Results for crystals that contain chromium: density, formation energy and mean nearest-neighbour distance

The density, formation energy and mean nearest-neighbour distance shown here for 10 crystals that contain chromium come from PBEsol calculations run in Quantum ESPRESSO.

```
crystal  structure  density (g/cm³)  formation energy (eV/atom)  mean nearest-neighbour distance (Å)
CrBO3         R-3c            4.318                       -2.23                                1.503
MnCrO4        Cmmm            5.160                       -1.87                                1.875
CrAlB3          Cm            4.131                       -0.12                                1.943
CrWN2     P6_3/mmc           12.078                       -0.59                                2.084
NbCrN2      P4/mmm            7.428                       -0.88                                2.110
CaCrS4    I4_1/amd            2.576                       -0.83                                2.193
ZnCr2S4     spinel            4.100                       -0.78                                2.332
Cr6Ge5P        R32            7.463                       -0.06                                2.359
Nb2CrFe     P4/mmm            8.664                       -0.01                                2.633
CrSb2         Pnnm            7.643                        0.11                                2.658
```

With 0.11 eV/atom, CrSb2 has the highest formation energy listed, while CrBO3 has the lowest at -2.23 eV/atom. Crystals with a higher formation energy mostly have a larger mean nearest-neighbour distance as well. Not every pair follows this. For CrAlB3, the formation energy is higher than for CaCrS4 (-0.12 eV/atom against -0.83 eV/atom), but the mean nearest-neighbour distance is smaller (1.943 Å against 2.193 Å).